## Ionisation energy, band gap and electron affinity of films that contain boron

Let's look at 12 films that contain boron. We use GPAW with PBE to calculate their ionisation energy, band gap and electron affinity, and the table sums them up. Before these calculations, we relax the crystal structures with a different method, PBEsol.

<table>
<tr><th>crystal</th><th>crystal structure</th><th>film</th><th>ionisation energy (eV)</th><th>band gap (eV)</th><th>electron affinity (eV)</th></tr>
<tr><td>BN(10-10)</td><td>wurtzite</td><td>6.6 Å</td><td>5.733</td><td>4.5</td><td>1.266</td></tr>
<tr><td>LiBeBO3(010)</td><td>P-1</td><td>4.0 Å</td><td>5.445</td><td>4.4</td><td>1.057</td></tr>
<tr><td>LiGeBO4(100)</td><td>I-4</td><td>11.3 Å</td><td>7.182</td><td>3.6</td><td>3.619</td></tr>
<tr><td>AlGaB2N4(010)</td><td>Cm</td><td>5.7 Å</td><td>5.352</td><td>2.5</td><td>2.861</td></tr>
<tr><td>AlBN2(010)</td><td>Pmc2_1</td><td>15.0 Å</td><td>5.230</td><td>2.1</td><td>3.132</td></tr>
<tr><td>Al3Ga2B5N10(11-20)</td><td>–</td><td>7 Å, Ga at the surface</td><td>5.120</td><td>2.0</td><td>3.096</td></tr>
<tr><td>Sc2Al3B5N10(11-20)</td><td>–</td><td>7 Å, Sc at the surface</td><td>3.253</td><td>1.9</td><td>1.375</td></tr>
<tr><td>B2PN(11-20)</td><td>P3m1</td><td>8.6 Å</td><td>4.695</td><td>0.8</td><td>3.904</td></tr>
<tr><td>InBP2(11-20)</td><td>R3m</td><td>7.3 Å</td><td>4.879</td><td>0.6</td><td>4.281</td></tr>
<tr><td>B3AsP2(110)</td><td>–</td><td>10 Å, As at the surface</td><td>5.035</td><td>0.5</td><td>4.502</td></tr>
<tr><td>AlB3As2P2(010)</td><td>Cm</td><td>8.5 Å</td><td>5.143</td><td>0.4</td><td>4.739</td></tr>
<tr><td>BC2N(110)</td><td>P222_1</td><td>12.8 Å</td><td>5.503</td><td>0.3</td><td>5.157</td></tr>
</table>

When the band gap goes up, the electron affinity mostly goes down. Not every pair follows it. LiGeBO4(100) has a band gap of 3.6 eV and Sc2Al3B5N10(11-20) one of 1.9 eV, but the electron affinity of LiGeBO4(100) is 3.619 eV, which is larger than the 1.375 eV of Sc2Al3B5N10(11-20). If we scan the band gap column, BN(10-10) comes out on top and BC2N(110) ends up at the bottom.